## Density, band gap and volume per atom for a set of crystals that contain fluorine

Below are 11 crystals that contain fluorine with their density, band gap and volume per atom. The values come from calculations with HSE06, run in VASP 6.6.1. Mean atomic mass is fixed by the formula. It is not an output of the calculations.

\begin{tabular}{lrrrrr}
\hline
crystal & structure & density (g/cm³) & mean atomic mass (u) & band gap (eV) & volume per atom (Å³) \\
\hline
Sr2Cu2SeOF2 & P4mm & 5.6 & 54 & 1.685 & 16.16 \\
Li4NF & R-3m & 1.7 & 10 & 1.938 & 9.86 \\
Sr4Cu4Se2SOF4 & I4mm & 5.4 & 55 & 1.981 & 17.04 \\
TaTlF8 & Amm2 & 6.4 & 54 & 3.255 & 13.97 \\
NbTlF8 & Amm2 & 5.3 & 45 & 3.338 & 13.97 \\
SnF3 & Fm-3m & 3.5 & 44 & 4.233 & 20.87 \\
CaHF & P4\_222 & 2.5 & 20 & 4.640 & 13.53 \\
RbCdF3 & cubic perovskite & 4.8 & 51 & 5.177 & 17.71 \\
CaCd3F8 & Pm-3m & 5.4 & 44 & 5.652 & 13.45 \\
InPF6 & R-3 & 3.5 & 32 & 5.963 & 15.59 \\
Ba4ClF7 & Pm & 4.7 & 60 & 7.482 & 21.07 \\
\hline
\end{tabular}

The density ranges from 1.7 g/cm³ for Li4NF to 6.4 g/cm³ for TaTlF8. The density and the mean atomic mass tend to rise together. A higher density mostly goes with a higher mean atomic mass. CaCd3F8 is an exception. Its density is higher than that of Ba4ClF7 (5.4 g/cm³ against 4.7 g/cm³). But its mean atomic mass is lower: 44 u against 60 u. The atoms of Ba4ClF7 are heavier than those of CaCd3F8. They also take more room, with 21.07 Å³ per atom against 13.45 Å³. That makes Ba4ClF7 the less dense of the two.